# Crystals of four elements: elastic constant C33 and formation energy

Calculated values of elastic constant C33 and formation energy are given below for 10 crystals of four elements. All were obtained with MACE-MPA-0+D3(BJ) using MACE 0.3.16.

```
crystal              C33 (GPa)  formation energy (eV/atom)
Cs2Zn3N2O (P6/mmm)          45                       -0.02
Zn3Cd2HgSe6 (P3m1)         105                       -0.54
Na2NbNO6 (R32)              55                       -1.50
ZrHf4Ti3S16 (P-3m1)         36                       -1.56
Zr3Hf4TiS16 (P-3m1)         45                       -1.63
Ta2AgBiO7 (P4/mmm)          96                       -2.12
Zn2Al2CdO6 (R3m)           318                       -2.14
HfTiPb2O6 (P4mm)           144                       -2.65
Hf2SiGeO8 (I-4)            340                       -3.12
LuYAl2O6 (P-3m1)           286                       -3.51
```

- Where the formation energy is higher, the elastic constant C33 is, as a rule, lower.
- This tendency is not followed by Zn3Cd2HgSe6 and Zr3Hf4TiS16. Although Zn3Cd2HgSe6 has the higher formation energy (-0.54 eV/atom against -1.63 eV/atom), its elastic constant C33 is higher (105 GPa against 45 GPa).
- Averaged over the 7 crystals that contain oxygen, the elastic constant C33 is 183 GPa. For the other crystals the average is 62 GPa.